For 15 crystals that contain hafnium, the table reports heat capacity at 300 K, volume per atom and Young's modulus. All entries come from PET-OMAD-S calculations run in UPET.

```
crystal	structure	isobaric heat capacity at 300 K (J/(K·mol of atoms))	volume per atom (Å³)	Young's modulus (GPa)
HfInAu2	Heusler	25.3	18.710	74.5
HfMo2	cubic Laves	23.8	17.547	130.0
HfSnSe	P4/nmm	24.5	21.068	131.0
HfAg	P4/nmm	24.6	18.829	142.2
Hf4SiGe3S4	I-42m	23.1	16.729	192.2
HfSi	Cmcm	22.6	16.708	201.7
HfOs	CsCl type	24.2	16.757	278.2
HfSi2SnO8	Cmmm	17.4	10.023	333.6
HfTi3C4	Pm-3m	18.4	10.591	357.6
Zr2HfCN2	I4/mmm	19.5	11.946	366.3
ZrHfN2	P4/mmm	19.8	11.566	366.9
HfTi2N3	I4/mmm	19.2	10.114	382.6
ScHfN2	P4/mmm	19.1	11.181	420.0
HfB2	P6/mmm	16.9	9.757	477.1
Hf2VB6	R-3m	16.3	9.111	490.6
```

Across the table, volume per atom mostly falls as Young's modulus increases, so a higher Young's modulus tends to mean a smaller volume per atom. For ZrHfN2 (Young's modulus 366.9 GPa, volume per atom 11.566 Å³) and HfSi2SnO8 (Young's modulus 333.6 GPa, volume per atom 10.023 Å³), the tendency fails: the higher Young's modulus belongs to ZrHfN2, yet its volume per atom is larger. These calculations leave open whether each crystal can be made. Some are known only on paper.